What follows are the calculated minimum direct gaps of 8 crystals that contain aluminium. The method was WC, and the program was FLEUR. The geometries used here were relaxed in advance with HSE06. The mean atomic mass needs no simulation. Each formula determines it.

\begin{tabular}{lrrr}
\hline
crystal & structure & minimum direct gap (eV) & mean atomic mass (u) \\
\hline
AlAu2BSe4 & I-4 & 0.24 & 93.45 \\
AlCuSe2 & P6\_3/mmc & 1.18 & 62.12 \\
AlBiO3 & R-3c & 2.68 & 56.79 \\
Al2GeSe & I-42d & 1.30 & 51.39 \\
Al2CuAsS2 & I-4m2 & 0.85 & 42.76 \\
AlCuS2 & P6\_3/mmc & 1.58 & 38.66 \\
AlCuO2 & P6\_3/mmc & 2.50 & 30.63 \\
AlBN2 & R3m & 3.92 & 16.45 \\
\hline
\end{tabular}

AlBN2 has the largest minimum direct gap in the table. The smallest belongs to AlAu2BSe4. Crystals with a higher mean atomic mass tend to have a smaller minimum direct gap. AlBiO3 and Al2CuAsS2 go against this tendency. AlBiO3 has the higher mean atomic mass, 56.79 u against 42.76 u. Yet its minimum direct gap is larger, 2.68 eV against 0.85 eV. In AlCuO2 2.50 eV, AlCuS2 1.58 eV, AlCuSe2 1.18 eV, a single element moves down its group. The minimum direct gap drops steadily along the way.